For 13 zirconium-doped crystals that contain oxygen, the change in volume per atom, maximum gap near the Fermi level and distance to the site's neighbours were obtained from PBE calculations in VASP and are collected in the following table.

```
crystal	crystal structure	defect	change in volume (%)	max. gap near the Fermi level (eV)	mean distance to neighbours (Å)
AlGaO3	R32	Zr-doped, cell of 40 atoms	4.59	3.4	2.1040
TiSiO4	Pnc2	Zr-doped, cell of 24 atoms	2.72	2.3	2.0914
BaSrTi2O6	Imm2	Zr-doped, cell of 40 atoms	2.23	2.4	2.0927
MgTiB2O6	R-3	Zr-doped, cell of 40 atoms	2.18	2.8	2.1044
TiVO3	R3c	Zr-doped, cell of 40 atoms	1.67	0.3	2.1190
K2TaNbO6	R3m	Zr-doped, cell of 40 atoms	1.66	2.3	2.1049
LuTaO4	P2/c	Zr-doped, cell of 24 atoms	1.65	4.3	2.1211
Li2TaNbO6	R-3	Zr-doped, cell of 40 atoms	1.41	2.8	2.0902
BaTiO3	Cmm2	Zr-doped, +3% biaxial strain in the (110) plane, cell of 30 atoms	1.09	1.9	1.9989
HfSiO4	Cmmm	Zr-doped, cell of 24 atoms	0.46	1.7	2.0825
HfO2	P4_2/nmc	Zr-doped, cell of 24 atoms	0.36	4.5	2.0815
La2O3	Ia-3	Zr-doped, cell of 40 atoms	-2.11	3.3	2.1660
Y2TaNbO8	C2	Zr-doped, cell of 24 atoms	-2.74	3.3	2.2590
```

The change in volume per atom ranges from −2.74 % for Zr-doped Y2TaNbO8 to 4.59 % for Zr-doped AlGaO3. No clear relation between the change in volume per atom and the maximum gap near the Fermi level is apparent in this table. Although Zr-doped TiVO3 and Zr-doped K2TaNbO6 have nearly equal values of the change in volume per atom, 1.67 % and 1.66 %, the maximum gap near the Fermi level is 0.3 eV for Zr-doped TiVO3 and 2.3 eV for Zr-doped K2TaNbO6.